We calculated the defect formation energy and outward shift of the neighbours of 13 yttrium vacancies with SevenNet-0, using SevenNet 0.13.0. The table collects the results.

```
crystal    crystal structure                                                               defect  defect formation energy (eV)  mean outward shift of neighbours (Å)
Y3Si2F                 P-4m2                           Y vacancy (16-fold site), cell of 23 atoms                         2.457                                 −0.11
SmY                    P-6m2                            Y vacancy (site 1 of 2), cell of 31 atoms                         0.951                                 −0.03
YAl2Ge2                P-3m1                                          Y vacancy, cell of 29 atoms                         2.202                                 −0.03
Y                        hcp                                          Y vacancy, cell of 35 atoms                         0.754                                 −0.02
YAl2GaN4               P-42m                                          Y vacancy, cell of 31 atoms                         7.454                                 −0.01
YB6                    Pm-3m                                          Y vacancy, cell of 27 atoms                         2.606                                 −0.01
YB2C2                 P4/mbm                                          Y vacancy, cell of 39 atoms                         2.746                                  0.02
Y2Sc3AlN6               P3m1                            Y vacancy (site 2 of 2), cell of 35 atoms                         6.441                                  0.14
Y3Sc2GaN6               P3m1                            Y vacancy (site 3 of 3), cell of 35 atoms                         6.482                                  0.17
Y2TaNbO8                  C2                            Y vacancy (site 2 of 2), cell of 23 atoms                        14.191                                  0.20
YSc3O6                    R3                                          Y vacancy, cell of 39 atoms                        11.569                                  0.26
Y2O3                   P-3m1  Y vacancy, +1% biaxial strain in the (0001) plane, cell of 29 atoms                         3.384                                  0.31
Y2SiGeO7                  Cm                                          Y vacancy, cell of 32 atoms                        14.052                                  0.40
```

The outward shift of the neighbours ranges from −0.11 Å for the Y vacancy in Y3Si2F up to 0.40 Å for the Y vacancy in Y2SiGeO7. Crystals with a larger outward shift of the neighbours mostly have a higher defect formation energy too. Compare the Y vacancy in Y and the Y vacancy in Y3Si2F. The outward shift of the neighbours of the Y vacancy in Y is larger, −0.02 Å against −0.11 Å, but its defect formation energy is lower: 0.754 eV against 2.457 eV. Defect energies refer to neutral defects, with atoms exchanged against the pure elements.